### Calculated values of elastic constant C13, minimum optical phonon frequency, elastic constant C33 and Young's modulus for crystals of three elements

Calculations with PET-OMAD-S in UPET were carried out for 7 crystals of three elements. The resulting elastic constant C13, minimum optical phonon frequency, elastic constant C33 and Young's modulus are summarized in the table.

```
crystal   structure  C13 (GPa)  min. optical phonon at Γ (cm⁻¹)  C33 (GPa)  Young's modulus (GPa)
WSeO6        P4/mmm        -11                          -234.59        457                    288
Zn4Te3Se        R3m         29                            34.20         96                     62
Ga2AsP         P3m1         30                            60.16        149                    101
SrGa3Pt        I4mm         63                            76.16        124                     76
GaInO3     P6_3/mmc        125                            82.63        270                    199
Hf4VC5         R-3m        137                            83.87        450                    427
AlRh2Mo      P4/mmm        176                           140.49        328                    322
```

The highest minimum optical phonon frequency in the table is found for AlRh2Mo (140.49 cm⁻¹), and the lowest minimum optical phonon frequency for WSeO6 (-234.59 cm⁻¹). The order of the crystals by minimum optical phonon frequency is the same as their order by elastic constant C13, without exception. Where a negative frequency appears in the table, an imaginary mode is indicated, and the structure cannot be regarded as stable in this form.